## Product of resistivity and mean free path and longitudinal speed of sound of crystals of three elements

The table lists the product of resistivity and mean free path and longitudinal speed of sound of 8 crystals of three elements, calculated with PBEsol in the unnamed code.

\begin{tabular}{lrrr}
\hline
crystal & structure & resistivity × mean free path (×10⁻¹⁶ Ω m²) & longitudinal speed of sound (km/s) \\
\hline
AlRu3Mo2 & P4/mmm & 6.32 & 6.414 \\
TiNbMo2 & Heusler & 5.17 & 5.558 \\
Nb2CuRu & P4/mmm & 9.74 & 5.418 \\
TiTaMo2 & P2/m & 5.49 & 5.205 \\
TaRuGe & P4/nmm & 11.58 & 4.853 \\
Pt2SiGe & P4mm & 21.73 & 4.510 \\
In2Ni2Au & P3m1 & 10.17 & 4.134 \\
MgAgSn & half-Heusler & 11.83 & 3.943 \\
\hline
\end{tabular}

On the whole, the longitudinal speed of sound is lower where the product of resistivity and mean free path is larger. Against this tendency, AlRu3Mo2 has a larger product of resistivity and mean free path than TiNbMo2 (6.32 ×10⁻¹⁶ Ω m² against 5.17 ×10⁻¹⁶ Ω m²) and still a higher longitudinal speed of sound (6.414 km/s against 5.558 km/s). Looking at the product of resistivity and mean free path column, the largest value belongs to Pt2SiGe (21.73 ×10⁻¹⁶ Ω m²) and the smallest to TiNbMo2 (5.17 ×10⁻¹⁶ Ω m²).